# Young's modulus, mean nearest-neighbour distance and bulk modulus for a set of crystals of space group P-4m2 that contain germanium

The following table summarises the Young's modulus, mean nearest-neighbour distance and bulk modulus of 8 crystals of space group P-4m2 that contain germanium, each calculated with SevenNet-0 as implemented in SevenNet.

| crystal | Young's modulus (GPa) | mean nearest-neighbour distance (Å) | bulk modulus (GPa) |
|---|---|---|---|
| Zr2Hf2Si3GeO16 | 234.4 | 1.75 | 203.57 |
| Zr2Hf2SiGe3O16 | 214.9 | 1.80 | 195.09 |
| Ti2NiPtGe2 | 70.1 | 2.49 | 130.37 |
| Si7Ge | 114.8 | 2.37 | 88.50 |
| Si3Ge | 104.6 | 2.38 | 82.00 |
| SiGe3 | 62.6 | 2.45 | 58.63 |
| ZnGeAs2 | 49.2 | 2.48 | 58.30 |
| SiGeSnPb | 37.0 | 2.68 | 50.63 |

The mean nearest-neighbour distance is largest for SiGeSnPb (2.68 Å) and smallest for Zr2Hf2Si3GeO16 (1.75 Å). In most cases, a higher Young's modulus goes together with a smaller mean nearest-neighbour distance. Ti2NiPtGe2 is an exception to this trend: its Young's modulus is higher than that of SiGe3 (70.1 GPa against 62.6 GPa), yet its mean nearest-neighbour distance is larger (2.49 Å against 2.45 Å).

Calculations of this kind do not show whether all of these crystals can be made, and some of them exist only on paper.